## Values of Poisson's ratio, band gap and density for a set of crystals that contain hydrogen

Here are 16 crystals that contain hydrogen with their Poisson's ratio, band gap and density, calculated with PBEsol using GPAW 26.7.0.

| crystal | Poisson's ratio | band gap (eV) | density (g/cm³) |
|---|---|---|---|
| NaBH4 (P4_2/nmc) | 0.27 | 5.969 | 1.2 |
| Na3LiH4 (Pm-3m) | 0.16 | 3.400 | 1.3 |
| KNa3H4 (Pm-3m) | 0.19 | 2.777 | 1.5 |
| NaH (rock salt) | 0.17 | 3.619 | 1.5 |
| KNaH2 (P4/mmm) | 0.20 | 2.326 | 1.5 |
| K3NaH4 (Pm-3m) | 0.20 | 2.051 | 1.5 |
| KH (rock salt) | 0.20 | 3.256 | 1.5 |
| Ca4H7F (P-43m) | 0.22 | 0.884 | 2.0 |
| SrCaH4 (Pmc2_1) | 0.23 | 2.842 | 2.8 |
| SrH2 (Pnma) | 0.24 | 2.876 | 3.5 |
| BaScGeH (P-6m2) | 0.26 | 0.000 | 4.8 |
| CsTiTlH6 (P3m1) | 0.24 | 1.486 | 4.9 |
| BaPbH6 (R-3m) | 0.33 | 0.000 | 5.6 |
| LiPbH3 (cubic perovskite) | 0.29 | 0.000 | 6.9 |
| Lu3TiH8 (Pm-3m) | 0.24 | 0.000 | 8.7 |
| HfH2 (I4/mmm) | 0.40 | 0.000 | 11.8 |

Looking at Poisson's ratio, HfH2 comes out highest at 0.40 and Na3LiH4 lowest at 0.16. Broadly speaking, a crystal with a higher density also has a higher Poisson's ratio, but the pattern is not strict. Against this, Ca4H7F has a higher density than NaBH4 (2.0 g/cm³ against 1.2 g/cm³), while its Poisson's ratio is lower: 0.22 against 0.27. On average, the Poisson's ratio is 0.20 for the 6 crystals that contain sodium and 0.27 for the others. The band gaps here come from PBEsol, which usually gives smaller values than measurements do.